Maximum zone-centre phonon frequency without LO shift and elastic constant C44 of crystals that contain tantalum

For 11 crystals that contain tantalum, I ran MACE-MPA-0 calculations in MACE and collected the maximum zone-centre phonon frequency without LO shift and elastic constant C44 in the table below.

| crystal | structure | max. phonon at Γ, no LO shift (cm⁻¹) | C44 (GPa) |
|---|---|---|---|
| TaNi2Si2 | I4/mmm | 532 | 71.45 |
| Ta2Ni3 | P4/nmm | 203 | 90.73 |
| TaNbMo2 | Heusler | 217 | 44.27 |
| Ta2Co9Mo | R3m | 271 | 94.06 |
| TaNbP2 | P-6m2 | 250 | 142.57 |
| TaN | WC type | 447 | 111.48 |
| HfTa3Al2C2 | P3m1 | 554 | 117.53 |
| TaNi6SiGe | P-6 | 317 | 49.39 |
| Ta4GeSnC4 | P3m1 | 553 | 25.60 |
| YHf2TaO8 | I-4 | 781 | 19.52 |
| TiTaN2 | P-6 | 563 | 99.94 |

In this table the maximum zone-centre phonon frequency without LO shift and the elastic constant C44 show no clear relation.

Calculations of this kind do not show whether all of these crystals can be made, and some of them exist only on paper.